This table covers 12 crystals of space group P-3m1 that contain fluorine. Listed are mean nearest-neighbour distance, effective electron mass and band gap, calculated at the PBEsol level with GPAW 26.7.0.

| crystal | mean nearest-neighbour distance (Å) | electron mass (mₑ) | band gap (eV) |
|---|---|---|---|
| Rb4TiPtF12 | 2.14 | 3.480 | 2.730 |
| CsRbSnF6 | 2.22 | 0.635 | 5.543 |
| Al2InF9 | 1.84 | 0.597 | 5.423 |
| K3Mg2CdF9 | 2.18 | 0.582 | 5.311 |
| KAgF2 | 2.53 | 0.557 | 1.625 |
| K3MgCd2F9 | 2.25 | 0.502 | 4.025 |
| K9Te3H2F | 2.84 | 0.462 | 2.961 |
| Cs2NaF3 | 2.72 | 0.421 | 5.470 |
| Cs5RbF6 | 2.94 | 0.412 | 5.396 |
| K9Te3HF2 | 2.83 | 0.392 | 2.765 |
| Cd2HgF6 | 2.33 | 0.370 | 1.928 |
| Ca2NF | 2.43 | 0.359 | 1.617 |

The table shows a tendency for effective electron mass to be smaller where mean nearest-neighbour distance is larger. K9Te3H2F and Cd2HgF6 do not fit this pattern. Mean nearest-neighbour distance is larger for K9Te3H2F (2.84 Å against 2.33 Å), while its effective electron mass is larger (0.462 mₑ against 0.370 mₑ).

Another exception: Cs5RbF6 has a larger mean nearest-neighbour distance than Ca2NF (2.94 Å versus 2.43 Å), while its effective electron mass is larger (0.412 mₑ versus 0.359 mₑ). A similar mean nearest-neighbour distance does not mean a similar effective electron mass: Rb4TiPtF12 and K3Mg2CdF9 have 2.14 Å and 2.18 Å, but 3.480 mₑ and 0.582 mₑ.